Results for point defects in crystals that contain sulfur: distance to the site's neighbours, change in volume per atom and maximum atomic spin moment

For 11 point defects in crystals that contain sulfur, the table gives the distance to the site's neighbours, change in volume per atom and maximum atomic spin moment, all calculated in Quantum ESPRESSO at the PBE level.

| crystal | crystal structure | defect | mean distance to neighbours (Å) | change in volume (%) | max. spin moment of an atom (μB) |
|---|---|---|---|---|---|
| OsS2 | Pa-3 | 12.5% Ta | 2.45 | 2.926 | 0.35 |
| SiS2 | I-42d | 25% As | 2.38 | 2.095 | 0.31 |
| Rb2PtS2 | Immm | 25% Au | 2.54 | 1.778 | 0.28 |
| VTl2CS | P-6m2 | 7.14% Pb | 2.72 | 0.443 | 1.00 |
| CuInS2 | I-42d | Ni-doped, cell of 32 atoms | 2.26 | -0.386 | 0.72 |
| CrAgSeS | R3m | P-doped, cell of 28 atoms | 2.49 | -1.499 | 2.71 |
| Cd2HgSeS2 | P3m1 | Mn-doped, cell of 24 atoms | 2.45 | -1.633 | 4.10 |
| GaIn3Se2S2 | Pm | Ge-doped, cell of 32 atoms | 2.61 | -1.698 | 0.12 |
| MnZnS2 | P3m1 | 12.5% Cu | 2.33 | -2.389 | 4.09 |
| CdS | R3m | 14.3% N | 2.37 | -5.064 | 0.65 |
| Mg3FeS8 | R-3 | 12.5% N | 1.70 | -6.430 | 0.35 |

For this set, the change in volume per atom and the maximum atomic spin moment look largely unrelated. Among these, Mn-doped Cd2HgSeS2 has the largest maximum atomic spin moment (4.10 μB) and Ge-doped GaIn3Se2S2 has the smallest maximum atomic spin moment (0.12 μB).